Here 13 crystals that contain gallium are compared by their shear modulus and volume per atom, each value calculated with CHGNet 0.3.0 as implemented in the chgnet package.

| crystal | structure | shear modulus (GPa) | volume per atom (Å³) |
|---|---|---|---|
| CsGaTc2O6 | P4/mmm | 65 | 13.6 |
| Ga2MoO6 | P4_2/mnm | 64 | 10.8 |
| GaN | wurtzite | 64 | 11.7 |
| VGaO4 | Cmmm | 64 | 10.3 |
| Sr2VGaO6 | Fm-3m | 63 | 11.8 |
| GaPt3 | Cu3Au type | 14 | 15.4 |
| GaAs | rock salt | 9 | 20.1 |
| Ga4As3P | P-43m | 9 | 22.9 |
| GaSb | wurtzite | 7 | 29.8 |
| GaAs | NiAs type | 6 | 20.3 |
| GaAlSb2 | P-4m2 | 6 | 29.8 |
| GaSb | zinc blende | 5 | 30.0 |
| Ga2Au | antifluorite | 4 | 20.0 |

Shear modulus and volume per atom tend to move in opposite directions here, a higher shear modulus mostly coming with a smaller volume per atom. GaSb (wurtzite) runs against this trend. Its shear modulus is higher than that of Ga2Au (7 GPa against 4 GPa), yet its volume per atom is larger (29.8 Å³ against 20.0 Å³). We find a further exception in CsGaTc2O6 and Ga2MoO6. Although CsGaTc2O6 has the higher shear modulus of the two, 65 GPa compared with 64 GPa, its volume per atom (13.6 Å³) is larger than that of Ga2MoO6 (10.8 Å³). Of all entries, CsGaTc2O6 shows the highest shear modulus (65 GPa), while Ga2Au shows the lowest (4 GPa). Splitting the table helps. For the 4 crystals that contain oxygen, the mean shear modulus is 64 GPa, and for the remaining ones it is 14 GPa.